# Minimum direct gaps across crystals that contain molybdenum, as calculated

The minimum direct gaps shown for these 6 crystals that contain molybdenum are calculated values, obtained with optB88-vdW in CP2K. Before these calculations, the crystal structures were relaxed with rVV10. No calculation is behind the mean atomic mass. The formula of each crystal determines it.

\begin{tabular}{lrrr}
\hline
crystal & structure & mean atomic mass (u) & minimum direct gap (eV) \\
\hline
WMoTe4 & C2/m & 131.7 & 1.0 \\
WMo3Te8 & P-6m2 & 124.4 & 0.8 \\
Mo4Te7Se & Pm & 113.0 & 0.8 \\
WMoSe4 & Pmma & 99.3 & 1.1 \\
WMo3Se8 & P-6m2 & 92.0 & 1.2 \\
WMo3S8 & P-6m2 & 60.7 & 1.4 \\
\hline
\end{tabular}

- In most rows, mean atomic mass and minimum direct gap pull in opposite directions: a higher mean atomic mass usually comes with a smaller minimum direct gap.
- WMoTe4 and Mo4Te7Se do not fit the pattern. The mean atomic mass of WMoTe4, 131.7 u, is higher than that of Mo4Te7Se, 113.0 u, but its minimum direct gap is larger: 1.0 eV versus 0.8 eV.
- The 3 crystals that contain tellurium have a mean minimum direct gap of 0.9 eV, against 1.2 eV for the rest.
- Replacing one element, step by step, by the one below it in the same group lowers the minimum direct gap throughout: WMo3S8 1.4 eV, WMo3Se8 1.2 eV, WMo3Te8 0.8 eV.